Fermi velocity and degree of spin polarisation near the Fermi level computed for crystals of space group R-3m

Table 1 gives calculated values of Fermi velocity and degree of spin polarisation near the Fermi level for 7 crystals of space group R-3m. The calculations used LDA and were run in VASP 6.6.1. The crystal structures were relaxed beforehand with PBEsol. The column of mean atomic masses is derived from the formulas, not from the calculations.

```
crystal,mean Fermi velocity (×10⁵ m/s),degree of spin polarisation (%),mean atomic mass (u)
ZrCoN2,2.96,48.4,44.5
CoRh,3.36,12.4,80.9
CoCu,3.05,62.9,61.2
ZnCrTe2,4.42,3.1,93.1
CoNi3,2.81,72.5,58.8
NbCrN2,4.84,3.4,43.2
FeCo,2.44,15.9,57.4
```

Across the table, the degree of spin polarisation near the Fermi level is highest for CoNi3 and lowest for ZnCrTe2. The two values are 72.5 % and 3.1 %. Crystals with a higher Fermi velocity tend to have a lower degree of spin polarisation near the Fermi level. The trend does not hold for CoCu relative to FeCo. The Fermi velocity is higher for CoCu (3.05 ×10⁵ m/s) than for FeCo (2.44 ×10⁵ m/s). The degree of spin polarisation near the Fermi level of CoCu (62.9 %) is nonetheless higher than that of FeCo (15.9 %).